Worked example on films that contain tin: surface energy and mean nearest-neighbour distance

For this exercise, the surface energy and mean nearest-neighbour distance of 7 films that contain tin were calculated with SevenNet-l3i5, using SevenNet 0.13.0, and collected in the table below.

```
crystal         crystal structure    film  surface energy (J/m²)  mean nearest-neighbour distance (Å)
SnSiO4(010)                  Cmmm   6.4 Å                  0.948                                 1.86
GeSnO4(010)                  Cmmm   9.8 Å                  0.996                                 1.96
SnO2(0001)                 P3_221   8.5 Å                  0.420                                 1.98
Si2GeSnC2(100)               Imm2   9.3 Å                  1.254                                 2.03
ThCo2Sn2(100)              P4/nmm   4.4 Å                  0.923                                 2.50
LaSn3(111)             Cu3Au type  10.9 Å                  0.318                                 3.20
BaSn(001)                    Cmcm   7.1 Å                  0.307                                 3.29
```

Of all entries, Si2GeSnC2(100) had the highest surface energy (1.254 J/m²) and BaSn(001) the lowest surface energy (0.307 J/m²). Crystals with a larger mean nearest-neighbour distance mostly had a lower surface energy, though the tendency was not strict. Comparing Si2GeSnC2(100) with SnSiO4(010) gave a counterexample. The mean nearest-neighbour distance of Si2GeSnC2(100), 2.03 Å, was larger than that of SnSiO4(010), 1.86 Å, whereas its surface energy, 1.254 J/m², was higher than the 0.948 J/m² found for SnSiO4(010).